Below, density of states near the Fermi level and work function for 17 films with (010) faces. All of it was calculated in VASP 6.6.1 at the PBEsol level.

| crystal | crystal structure | film | DOS within 0.2 eV of the Fermi level (states/eV per atom) | work function (eV) |
|---|---|---|---|---|
| TaWSi(010) | Ima2 | 9.0 Å | 0.88 | 4.104 |
| VMn2CrAs4(010) | – | 12 Å, V at the surface | 0.88 | 3.662 |
| NbW(010) | Cmme | 9.1 Å | 0.85 | 4.726 |
| AgMo(010) | P2_1/m | 12.3 Å | 0.71 | 4.579 |
| Zr4CN3(010) | C2/m | 6.4 Å | 0.67 | 3.566 |
| TaWMo(010) | – | 9 Å, Ta at the surface | 0.67 | 4.854 |
| NbWSi3Ge(010) | Amm2 | 9.2 Å | 0.58 | 4.287 |
| Hf2SiSn(010) | P2_1/m | 7.8 Å | 0.54 | 3.914 |
| ZrHfMo2C4(010) | C2/m | 6.3 Å | 0.53 | 3.797 |
| NiPtSi2(010) | – | 12 Å, Pt at the surface | 0.49 | 4.779 |
| ZrHfSi2(010) | P2_1/c | 13.8 Å | 0.49 | 2.778 |
| CrPbO4(010) | Cmmm | 10.1 Å | 0.48 | 5.782 |
| LiBi2(010) | Cmcm | 7.6 Å | 0.47 | 4.096 |
| ScTi2N3(010) | Immm | 4.3 Å | 0.47 | 2.373 |
| ZrMo2N3(010) | Cmc2_1 | 15.0 Å | 0.45 | 4.092 |
| HfTaCrN3(010) | Imm2 | 6.5 Å | 0.40 | 3.229 |
| PtIrSi2(010) | Pmc2_1 | 18.1 Å | 0.17 | 4.774 |

Sorting by work function does not put the density of states near the Fermi level in any recognisable order.